# Distance to the site's neighbours and substitution energy for point defects in crystals that contain sulfur, as calculated

Calculations with PBE in SIESTA give the distance to the site's neighbours and substitution energy for the 9 point defects in crystals that contain sulfur in the table below.

```
crystal    crystal structure                                                              defect  mean distance to neighbours (Å)  substitution energy (eV)
Zn3CdSeS3               P3m1  Mg-doped, +3% biaxial strain in the (0001) plane, cell of 32 atoms                           2.4911                      -1.3
Zn3P2S8                P-4n2                                          Li-doped, cell of 26 atoms                           2.3882                       0.0
ZnCdSeS                 P3m1                                          As-doped, cell of 32 atoms                           2.5496                       2.5
HfZnCu2S4                I-4                                          Ag-doped, cell of 32 atoms                           2.5304                       0.3
SnSeS                     C2                                          As-doped, cell of 24 atoms                           2.7437                       1.6
BPS4                     I-4                                          Si-doped, cell of 30 atoms                           2.1552                       1.1
La2PbS4                I-42d                                          Au-doped, cell of 28 atoms                           3.0365                       2.7
Cd3Se2S                   R3                                          As-doped, cell of 24 atoms                           2.6339                       2.2
Zr3HfS8                   Pm                                          Ta-doped, cell of 24 atoms                           2.5582                       2.3
```

The distance to the site's neighbours is largest for Au-doped La2PbS4, at 3.0365 Å, and smallest for Si-doped BPS4, at 2.1552 Å. Crystals with a higher substitution energy mostly have a larger distance to the site's neighbours as well. One exception: As-doped ZnCdSeS has a higher substitution energy than As-doped SnSeS (2.5 eV against 1.6 eV), while its distance to the site's neighbours is smaller (2.5496 Å against 2.7437 Å). Compare also Si-doped BPS4 with Mg-doped Zn3CdSeS3: with 1.1 eV against -1.3 eV, the substitution energy of Si-doped BPS4 is higher, and still the distance to the site's neighbours of Si-doped BPS4 is smaller, at 2.1552 Å against 2.4911 Å for Mg-doped Zn3CdSeS3.